The table gives electron affinity and ionisation energy for 6 films that contain tellurium, calculated with optB86b-vdW in VASP. The crystal structures were relaxed beforehand with PBE.

| crystal | crystal structure | film | electron affinity (eV) | ionisation energy (eV) |
|---|---|---|---|---|
| Li5Ga5Te8Se2(11-20) | – | 11 Å, Se at the surface | 4.66 | 5.3 |
| LiGaTe2(11-20) | – | 11 Å, Te at the surface | 4.70 | 5.3 |
| CdSnTe2(11-20) | R-3m | 4.4 Å | 4.25 | 5.1 |
| Sc2GeTe3Se(100) | Imm2 | 14.5 Å | 4.39 | 4.9 |
| Pb5TeS4(11-20) | R-3m | 8.6 Å | 3.60 | 4.9 |
| PdSbTe(001) | P2_13 | 6.6 Å | 4.80 | 4.8 |

Knowing the ionisation energy of a crystal here says little about its electron affinity.